### Computed mean nearest-neighbour distance and density across crystals of three elements

So far, 14 crystals of three elements have been calculated with PET-OMAD-S+D3(BJ) in UPET 0.3.1, and their mean nearest-neighbour distance and density are listed in the table. Mean atomic masses were taken from the formulas, not from the calculations.

| crystal | structure | mean nearest-neighbour distance (Å) | mean atomic mass (u) | density (g/cm³) |
|---|---|---|---|---|
| ZnCd3S4 | P-43m | 2.384 | 66.36 | 4.880 |
| GaHO2 | Pnma | 1.381 | 25.68 | 5.317 |
| MgCdSe2 | I-42d | 2.556 | 73.66 | 4.661 |
| B3Sb2As | P3m1 | 2.144 | 58.48 | 6.080 |
| ZnCd2Se3 | Imm2 | 2.480 | 87.85 | 5.779 |
| TiSi2O6 | C222 | 1.639 | 22.23 | 2.375 |
| MgCdS2 | P3m1 | 2.443 | 50.21 | 3.632 |
| Al5As2P3 | R3m | 2.365 | 37.77 | 3.009 |
| MgZnO2 | P3m1 | 1.960 | 30.42 | 4.348 |
| WMo2S6 | Cm | 2.381 | 63.12 | 6.447 |
| InSb3S6 | R3m | 2.642 | 67.25 | 5.094 |
| Mo2SeS3 | P3m1 | 2.400 | 61.18 | 6.028 |
| LuAlO3 | R3c | 1.930 | 49.99 | 8.383 |
| ZnSnO3 | R3c | 1.996 | 46.42 | 6.945 |

Ranked by mean nearest-neighbour distance, InSb3S6 stands at the top with 2.642 Å and GaHO2 at the bottom with 1.381 Å. Crystals with a higher mean atomic mass mostly have a larger mean nearest-neighbour distance as well, though not in every case. The trend does not hold for WMo2S6 and MgCdS2. Although WMo2S6 has the higher mean atomic mass (63.12 u against 50.21 u), its mean nearest-neighbour distance is smaller: 2.381 Å against 2.443 Å. Another exception concerns ZnCd2Se3 and InSb3S6. With 87.85 u against 67.25 u, ZnCd2Se3 has the higher mean atomic mass of the two, but its mean nearest-neighbour distance (2.480 Å) is smaller than that of InSb3S6 (2.642 Å). The mean atomic mass of MgCdS2 (50.21 u) is close to that of LuAlO3 (49.99 u), but the mean nearest-neighbour distance is not: 2.443 Å compared with 1.930 Å.